Calculated Fermi velocity, density and mean nearest-neighbour distance of crystals that contain bismuth

For 6 crystals that contain bismuth, the Fermi velocity, density and mean nearest-neighbour distance were calculated with rSCAN using VASP 6.6.1. The results are collected in the following table. The mean atomic mass listed in the table is not a result of the calculations but follows directly from the chemical formula.

```
crystal   structure  mean Fermi velocity (×10⁵ m/s)  density (g/cm³)  mean nearest-neighbour distance (Å)  mean atomic mass (u)
AlGaBiN        Pmm2                           7.751             6.81                                 2.16                  79.9
InCuSnBi       P3m1                           8.643             8.33                                 2.78                 126.5
GaBi      rock salt                          12.808             8.78                                 2.98                 139.4
BiSe      rock salt                           9.938             8.33                                 3.06                 144.0
AuBi         P4/mmm                          11.307            14.22                                 3.15                 203.0
BaHgBi        P-6m2                           3.765             8.16                                 3.26                 182.3
```

Crystals with a higher density tend to have a higher Fermi velocity as well, although the relation is not strict. Not every pair follows the trend, however. AuBi has a higher density than GaBi, with 14.22 g/cm³ compared with 8.78 g/cm³, but its Fermi velocity of 11.307 ×10⁵ m/s is lower than the 12.808 ×10⁵ m/s of GaBi. Of the crystals in the table, GaBi has the highest Fermi velocity at 12.808 ×10⁵ m/s, and BaHgBi the lowest at 3.765 ×10⁵ m/s.